Crystals that contain hydrogen compared by minimum direct gaps

The minimum direct gaps shown here were calculated for 9 crystals that contain hydrogen with VASP 6.6.1 at the rSCAN level. All structures were taken from an earlier relaxation with PBE. Mean atomic masses are taken from the formulas, not from the calculations.

| crystal | minimum direct gap (eV) | mean atomic mass (u) |
|---|---|---|
| CsAlH4 (I-4m2) | 5.0 | 27.32 |
| RbAlH4 (I-4m2) | 4.8 | 19.41 |
| KAlH4 (I-4m2) | 4.6 | 11.69 |
| RbNaHI (P4mm) | 4.0 | 59.09 |
| AlTlH4 (I-4m2) | 3.9 | 39.23 |
| KLiH2O2 (Amm2) | 3.6 | 13.34 |
| NaAlH4 (I-4m2) | 2.8 | 9.00 |
| KInH2O2 (Amm2) | 1.7 | 31.32 |
| FeHO2 (C2/c) | 1.4 | 22.21 |

CsAlH4 has the largest minimum direct gap in the table (5.0 eV), and FeHO2 has the smallest minimum direct gap (1.4 eV). Knowing the minimum direct gap of a crystal in this table says little about its mean atomic mass.